Calculated electron affinity and minimum direct gap for sheets that contain hafnium

Below you'll find electron affinity and minimum direct gap for 13 sheets that contain hafnium. These are calculated values (LDA, run in GPAW).

```
crystal                        form  electron affinity (eV)  minimum direct gap (eV)
ZrHfAs2I2              single layer                     4.0                    0.880
Zr2HfSe6               single layer                     5.4                    1.083
ZrHfP2I2               single layer                     4.0                    0.878
HfSnS4                 single layer                     6.5                    0.903
HfBr2                  single layer                     3.6                    0.811
ZrHfI2N2               single layer                     4.4                    1.877
HfS2                       5 layers                     5.5                    1.651
HfSeS         turned 180°, S over S                     5.3                    1.389
ZrHf4S10               single layer                     5.5                    0.995
HfNb2MoSe4S4           single layer                     5.9                    0.190
Hf3Se5S                single layer                     5.3                    0.552
HfO2                       2 layers                     3.5                    4.934
HfSn2Se5S              single layer                     5.8                    0.865
```

I don't see any clear relation between the electron affinity and the minimum direct gap in this table. HfO2 has the largest minimum direct gap in the table (4.934 eV), and HfNb2MoSe4S4 has the smallest minimum direct gap (0.190 eV).